# Calculated density, formation energy and mean nearest-neighbour distance of crystals that contain zinc

Using UPET at the PET-OMat-S level, the density, formation energy and mean nearest-neighbour distance were obtained for 11 crystals that contain zinc. They are listed below.

| crystal | density (g/cm³) | formation energy (eV/atom) | mean nearest-neighbour distance (Å) |
|---|---|---|---|
| MgZnSi2N4 (Pc) | 3.9 | −1.04 | 1.833 |
| ZnSiP2 (R3m) | 3.3 | −0.21 | 2.263 |
| Zn5CdS6 (P3m1) | 4.1 | −0.77 | 2.370 |
| Zn3S4 (Fd-3m) | 4.1 | −0.32 | 2.375 |
| Zn6Te2SeS3 (P3m1) | 4.8 | −0.62 | 2.431 |
| ZnRu2Ge (P4/mmm) | 10.2 | −0.09 | 2.600 |
| La2Zn6Ge3 (P-62m) | 6.8 | −0.45 | 2.672 |
| Zn3CdTe4 (Cm) | 5.5 | −0.46 | 2.695 |
| ZnTe (P6_422) | 6.0 | −0.34 | 2.713 |
| La2Zn6Si3Pb (P-6m2) | 6.6 | −0.11 | 2.724 |
| MgZn2 (P6_3/mmc) | 5.1 | −0.14 | 2.733 |

The extremes of mean nearest-neighbour distance are MgZn2 with 2.733 Å and MgZnSi2N4 with 1.833 Å. There is a general tendency for the density to increase with the mean nearest-neighbour distance. Compare MgZn2 with ZnRu2Ge: the mean nearest-neighbour distance is 2.733 Å and 2.600 Å respectively, so MgZn2 has the larger mean nearest-neighbour distance, yet its density is lower (5.1 g/cm³ against 10.2 g/cm³).